# A survey of mean nearest-neighbour distance and density of states near the Fermi level in crystals of space group P2/m

For 9 crystals of space group P2/m we collect here the mean nearest-neighbour distance and density of states near the Fermi level, obtained from calculations with PBE in VASP.

| crystal | mean nearest-neighbour distance (Å) | DOS within 0.2 eV of the Fermi level (states/eV per atom) |
|---|---|---|
| Ta5W3 | 2.773 | 0.80 |
| PtW3 | 2.680 | 0.76 |
| Ta3Ru5W2 | 2.640 | 0.62 |
| Sc4Te3O3 | 2.410 | 0.49 |
| NbSnTe2Se2 | 2.701 | 0.47 |
| AlNiCu2 | 2.516 | 0.45 |
| WMo3N4 | 2.177 | 0.45 |
| HfTi2MoC4 | 2.185 | 0.39 |
| MgPbB4C4 | 1.783 | 0.11 |

The mean nearest-neighbour distance and the density of states near the Fermi level broadly go together: where the mean nearest-neighbour distance is larger, the density of states near the Fermi level is usually higher as well. Compare NbSnTe2Se2 with Ta3Ru5W2. Although NbSnTe2Se2 has the larger mean nearest-neighbour distance (2.701 Å versus 2.640 Å), its density of states near the Fermi level of 0.47 states/eV per atom is lower than that of Ta3Ru5W2, which is 0.62 states/eV per atom.